## Shortest interatomic distance, volume per atom and density of crystals of space group Pm-3m

Calculations with PBEsol in the unnamed plane-wave code gave the shortest interatomic distance, volume per atom and density of 15 crystals of space group Pm-3m. The table below shows the results.

| crystal | shortest distance (Å) | volume per atom (Å³) | density (g/cm³) |
|---|---|---|---|
| Sr3AsN | 2.52 | 25.6 | 4.56 |
| Mn3SiN | 1.84 | 9.9 | 6.91 |
| Ca3GeO | 2.33 | 20.4 | 3.40 |
| Mo | 2.57 | 17.0 | 9.39 |
| SrB6 | 1.69 | 10.4 | 3.49 |
| Ca3PbO | 2.40 | 22.1 | 5.16 |
| Mg3PbO | 2.19 | 16.9 | 5.83 |
| Ca3SnO | 2.39 | 21.8 | 3.89 |
| Mn3ZnN | 1.86 | 10.3 | 7.84 |
| Mn3GaN | 1.86 | 10.3 | 8.00 |
| Mn3GeN | 1.86 | 10.3 | 8.14 |
| W3N4 | 2.09 | 10.4 | 13.82 |
| Cs3AuS | 3.27 | 56.0 | 3.72 |
| TaN | 2.11 | 12.5 | 12.99 |
| Ni | 2.29 | 12.0 | 8.12 |

The shortest interatomic distance of Cs3AuS is 3.27 Å. This is the largest value in the table. The shortest interatomic distance of SrB6 is the smallest, at 1.69 Å. The table shows a tendency. The larger the volume per atom, the larger the shortest interatomic distance, in most cases. SrB6 and Mn3ZnN are an exception. SrB6 has the larger volume per atom (10.4 Å³ against 10.3 Å³). Yet its shortest interatomic distance is smaller, at 1.69 Å against 1.86 Å. The volume per atom of Ca3PbO, 22.1 Å³, is larger than the 17.0 Å³ of Mo. Even so, the shortest interatomic distance of Ca3PbO is smaller, at 2.40 Å compared with 2.57 Å for Mo. This is also an exception. Only one element changes in the series Ca3GeO 2.33 Å, Ca3SnO 2.39 Å, Ca3PbO 2.40 Å. Each step down the group raises the shortest interatomic distance. The 4 crystals that contain manganese have a mean shortest interatomic distance of 1.85 Å. The others have a mean of 2.35 Å.